Maximum atomic spin moment and gap between filled and empty levels for point defects in crystals that contain vanadium

This table gives the maximum atomic spin moment and gap between filled and empty levels of 9 point defects in crystals that contain vanadium. The values come from r2SCAN calculations run in VASP. Atomic positions and cells were relaxed beforehand with PBE.

| crystal | crystal structure | defect | max. spin moment of an atom (μB) | gap between filled and empty levels (eV) |
|---|---|---|---|---|
| Hf2TiVO8 | Pm | V-on-Hf antisite (site 2 of 2), cell of 24 atoms | 0.99 | 0.865 |
| RbVCl3 | P6_3/mmc | 8.33% S | 2.57 | 0.351 |
| MgV2O6 | C2/m | O vacancy (3-fold site), cell of 26 atoms | 1.41 | 0.166 |
| NbVO5 | Cm | V interstitial, cell of 29 atoms | 1.31 | 0.049 |
| CaV2O6 | C2/m | 25% Mo | 0.40 | 0.035 |
| Li2V3MnO8 | R3m | Li vacancy (6-fold site), cell of 27 atoms | 4.24 | 0.000 |
| Li5VP2O9 | I4/mcm | Li interstitial, cell of 35 atoms | 2.25 | 0.000 |
| Sr2VGaO6 | Fm-3m | Ga-on-V antisite, cell of 40 atoms | 0.01 | 0.000 |
| Hf2VAlO8 | I-4 | Hf vacancy (site 1 of 2), cell of 23 atoms | 0.66 | 0.000 |

Knowing the gap between filled and empty levels of a crystal here gives no clear hint about its maximum atomic spin moment.